This table covers 13 crystals that contain rubidium. It gives their volume per atom and band gap, calculated with PBEsol. The program was GPAW 26.7.0. The mean atomic mass is taken directly from the formula.

| crystal | volume per atom (Å³) | mean atomic mass (u) | band gap (eV) |
|---|---|---|---|
| Cs5RbF6 (P-3m1) | 25.73 | 72.00 | 5.4 |
| RbC2N3 (Pbcm) | 17.60 | 25.25 | 4.6 |
| Rb2BrCl (P4/mmm) | 31.70 | 71.57 | 4.3 |
| CsRbSr2I6 (P4/mmm) | 50.86 | 115.50 | 3.4 |
| Rb2NaBiF6 (P4/mmm) | 19.20 | 51.69 | 3.2 |
| CsRbSnCl6 (F-43m) | 29.50 | 61.09 | 2.5 |
| Rb2TeCl6 (Fm-3m) | 29.16 | 56.80 | 2.4 |
| Rb2NaTi2AgO6 (C2) | 15.02 | 41.13 | 2.4 |
| Rb2TaNbO6 (Pmm2) | 13.27 | 54.08 | 2.1 |
| Rb2NiF6 (Fm-3m) | 16.45 | 38.18 | 1.8 |
| Rb4PtSnBr12 (P-3m1) | 34.35 | 89.69 | 1.3 |
| Rb2PtTe2 (Immm) | 34.08 | 124.24 | 0.9 |
| RbVO2 (P4/mmm) | 14.34 | 42.10 | 0.0 |

The largest volume per atom belongs to CsRbSr2I6, at 50.86 Å³. The smallest volume per atom belongs to Rb2TaNbO6, at 13.27 Å³. In most cases a higher mean atomic mass goes with a larger volume per atom. This is a tendency, not a law.

Compare Rb2TaNbO6 and RbC2N3. The mean atomic mass of Rb2TaNbO6 is higher: 54.08 u against 25.25 u. But its volume per atom is smaller: 13.27 Å³ against 17.60 Å³. For the 3 crystals that contain oxygen, the volume per atom averages 14.21 Å³. The remaining crystals average 28.86 Å³.